Computed surface energy and mean nearest-neighbour distance of films with (001) faces

I calculated the surface energy and mean nearest-neighbour distance of 13 films with (001) faces with SevenNet-l3i5, using SevenNet 0.13.0, and collected the results in the following table.

```
crystal         crystal structure    film  surface energy (J/m²)  mean nearest-neighbour distance (Å)
Ta2NbV2C5(001)               Immm   7.7 Å                    2.8                               2.1334
HfTi2N3(001)                 Immm   4.6 Å                    2.6                               2.1017
Ni2Mo(001)                   Immm  15.2 Å                    2.6                               2.5191
TiNiGe(001)                  Pnma  14.1 Å                    1.8                               2.4467
NiO(001)                rock salt   6.3 Å                    1.3                               2.0882
LaScO3(001)                  Pnma  11.3 Å                    1.0                               2.1323
NiSn(001)                    Pnma   8.7 Å                    0.8                               2.5476
SiGeO4(001)                P2_1/c   4.7 Å                    0.7                               1.6578
ZrO2(001)                    Pnma   4.8 Å                    0.7                               2.0214
CoSbS(001)                  P2_13   5.8 Å                    0.7                               2.3206
InN(001)                rock salt  11.6 Å                    0.6                               2.3233
Sr2AlO4(001)               I4/mmm  12.4 Å                    0.6                               2.1097
SrCaGe(001)                  Pnma   9.2 Å                    0.4                               3.0614
```

I looked for a link between mean nearest-neighbour distance and surface energy but found none that was clear in these data. At the top end, the surface energy of Ta2NbV2C5(001) was 2.8 J/m². At the bottom end was SrCaGe(001), with a surface energy of 0.4 J/m². For HfTi2N3(001) and LaScO3(001), the mean nearest-neighbour distance was nearly equal, 2.1017 Å against 2.1323 Å, yet the surface energy differed clearly, 2.6 J/m² against 1.0 J/m².